# Formation energy, volume per atom and density for a set of crystals that contain rhenium

Listed below are 15 crystals that contain rhenium, each with its formation energy, volume per atom and density, all calculated with PET-OMAD-S as implemented in UPET.

```
crystal     structure  formation energy (eV/atom)  volume per atom (Å³)  density (g/cm³)
ReP3             Pnma                      -0.400                15.281              7.6
TaNbRe2Si8        P-1                      -0.487                13.554              8.9
Re3P2S3         P-62m                      -0.025                14.559             10.2
Ga2Re        P6_3/mmc                       0.288                15.852             11.4
ZnAlRe2Mo2         Cm                      -0.031                14.507             12.5
ReC2         P6_3/mmc                       1.262                 9.187             12.7
ReSi            P2_13                      -0.348                13.476             13.2
Re5As4           I4/m                       0.156                16.590             13.7
ScTa3Re2         Imm2                      -0.128                17.680             15.0
ReMo             Cmmm                       0.103                14.980             15.6
AlRe3           Fm-3m                      -0.001                14.236             17.1
GaRe3           Pm-3n                       0.220                14.369             18.2
Re2B           I4/mcm                      -0.184                11.406             18.6
NbRe5            Cmmm                       0.139                15.075             18.8
Re3W            P-6m2                       0.119                14.911             20.7
```

In these data, knowledge of the formation energy gives little indication of the volume per atom. The volume per atom ranges from 9.187 Å³ for ReC2 to 17.680 Å³ for ScTa3Re2.